This table gives calculated distance to the site's neighbours and density of states near the Fermi level for 9 point defects in crystals that contain tin. The calculations used PBEsol and were run in Quantum ESPRESSO 7.5.

| crystal | crystal structure | defect | mean distance to neighbours (Å) | DOS within 0.4 eV of the Fermi level (states/eV per atom) |
|---|---|---|---|---|
| Na2HgSn | F-43m | Au-doped, cell of 32 atoms | 3.0304 | 0.166 |
| Ge5Sn3 | Pmc2_1 | 10% As | 2.5813 | 0.185 |
| Ca2Ge2Sn | P4/mbm | 25% Sb | 2.6629 | 0.348 |
| Ga5GeSn2 | P3m1 | 20% As | 2.8230 | 0.363 |
| K2Mg5Sn3 | I4/mmm | 20% Au | 3.1501 | 0.402 |
| BaSn5 | P6/mmm | 6.67% Ge | 2.9127 | 0.476 |
| MnNi2Sn | Heusler | 25% Mg | 2.6498 | 0.585 |
| Cu4SnN4 | P-43m | 25% C | 2.0328 | 0.611 |
| Ti2Sn | P6_3/mmc | 25% In | 2.9170 | 0.942 |

Values of the density of states near the Fermi level extend from 0.942 states/eV per atom in the case of Ti2Sn with 25% In to 0.166 states/eV per atom in the case of Au-doped Na2HgSn. Knowing the distance to the site's neighbours of a crystal in this table gives little indication of its density of states near the Fermi level. Averaged over the 3 crystals that contain germanium, the density of states near the Fermi level is 0.299 states/eV per atom. The remaining crystals give a mean of 0.530 states/eV per atom.